Data for crystals of three elements: calculated maximum zone-centre phonon frequency without LO shift and Poisson's ratio

Listed here are 8 crystals of three elements with their maximum zone-centre phonon frequency without LO shift and Poisson's ratio. These are calculated values, obtained with PET-MAD-S 1.6 in UPET, not measurements.

| crystal | structure | max. phonon at Γ, no LO shift (cm⁻¹) | Poisson's ratio |
|---|---|---|---|
| InCuSe2 | Pmn2_1 | 233.22 | 0.3437 |
| Zn4TeS3 | Cm | 307.40 | 0.3004 |
| In6AsN5 | Cm | 578.39 | 0.3302 |
| LaAlHg2 | Heusler | 147.66 | 0.4407 |
| Ge3Sn3N8 | R-3m | 827.96 | 0.2540 |
| Li2PbF6 | P321 | 535.73 | 0.2972 |
| MgCd4Se5 | I-4m2 | 300.02 | 0.3487 |
| K2Na3F5 | I4/mmm | 367.57 | 0.2562 |

The Poisson's ratio ranges from 0.2540 for Ge3Sn3N8 to 0.4407 for LaAlHg2. As a rule, crystals with a higher Poisson's ratio have a lower maximum zone-centre phonon frequency without LO shift, though the tendency is not strict.

In6AsN5 and K2Na3F5 show an exception. The Poisson's ratio is higher for In6AsN5 (0.3302, against 0.2562 for K2Na3F5), yet the maximum zone-centre phonon frequency without LO shift of In6AsN5 is higher: 578.39 cm⁻¹ against 367.57 cm⁻¹. A similar Poisson's ratio does not guarantee a similar maximum zone-centre phonon frequency without LO shift. For Ge3Sn3N8 and K2Na3F5 the Poisson's ratio is 0.2540 and 0.2562, while the maximum zone-centre phonon frequency without LO shift is 827.96 cm⁻¹ and 367.57 cm⁻¹.